I calculated the mean nearest-neighbour distance and band gap for 8 crystals that contain oxygen with PBE, using VASP, and put the results in the table below. The mean atomic mass isn't a calculated result. It follows directly from the formula.

```
crystal      structure  mean nearest-neighbour distance (Å)  band gap (eV)  mean atomic mass (u)
Hf4Al2CO         P-3m1                                 2.43            0.0                 99.49
WC3O8               C2                                 1.44            0.0                 28.99
Na5In3O4          Fmmm                                 2.31            0.0                 43.62
Cs3Na3Br2O2       Fmmm                                 2.79            1.0                 65.95
Li2O             Pn-3m                                 1.81            2.7                  9.96
Ba2I2O            Ibam                                 2.99            3.1                108.89
Hf3SiO8            R-3                                 1.91            3.2                 57.63
LaLuAl2O6          R32                                 1.99            4.9                 46.38
```

As a rule, a larger mean nearest-neighbour distance goes along with a higher mean atomic mass in this table, though it doesn't hold for every pair. It doesn't hold for Na5In3O4 and Hf3SiO8. With 2.31 Å against 1.91 Å, Na5In3O4 has the larger mean nearest-neighbour distance of the two, yet its mean atomic mass (43.62 u) is lower than that of Hf3SiO8 (57.63 u). Keep in mind that PBE tends to give band gaps smaller than the measured values.